Calculated gap between filled and empty levels and defect formation energy of sulfur vacancies

This entry collects the gap between filled and empty levels and defect formation energy of 16 sulfur vacancies. The values are results of r2SCAN calculations performed with VASP.

```
crystal	crystal structure	defect	gap between filled and empty levels (eV)	defect formation energy (eV)
Mg2TeS	P3m1	S vacancy, cell of 35 atoms	1.82	4.75
Zn4SeS3	P3m1	S vacancy (site 3 of 3), cell of 31 atoms	1.51	4.20
SnPS3	Pc	S vacancy (site 1 of 6), cell of 39 atoms	2.29	1.27
Cd6SeS5	Cm	S vacancy (site 2 of 5), cell of 35 atoms	1.93	3.01
Cd2SeS	Cm	S vacancy (site 1 of 3), cell of 35 atoms	1.60	3.05
Hg2SeS	P-4m2	S vacancy, cell of 31 atoms	0.59	1.24
Mg8TeSe3S4	P3m1	S vacancy (site 3 of 4), cell of 47 atoms	1.95	4.91
SrS2	I4/mcm	S vacancy, cell of 23 atoms	1.90	1.28
GaInS2	–	S vacancy (next to 3 In), sheet, cell of 35 atoms	1.48	2.06
MgZnCd2S4	P3m1	S vacancy (next to 1 Mg and 3 Zn), cell of 31 atoms	1.57	4.24
Zn3Cd2Te2S3	R3m	S vacancy (site 2 of 3), cell of 29 atoms	0.84	3.33
MgZnCd4S6	P3m1	S vacancy (site 2 of 6), cell of 35 atoms	2.07	2.85
Ga3In2P3S3	Pmm2	S vacancy (2-fold site), cell of 32 atoms	1.15	1.34
Zn3Hg2S5	R3m	S vacancy (site 4 of 5), cell of 29 atoms	0.80	2.14
ZnCd3S4	P-43m	S vacancy, cell of 31 atoms	2.25	2.77
RuS2	Pa-3	S vacancy, cell of 23 atoms	0.49	2.63
```

The values of the gap between filled and empty levels and those of the defect formation energy vary independently of one another, as far as this table shows. With respect to gap between filled and empty levels, the S vacancy in Cd6SeS5 and the S vacancy in Mg8TeSe3S4 are almost alike, at 1.93 eV and 1.95 eV. With respect to defect formation energy, they are not: 3.01 eV against 4.91 eV.

Each defect is taken to be neutral. In computing its energy, atoms are exchanged with the pure elements.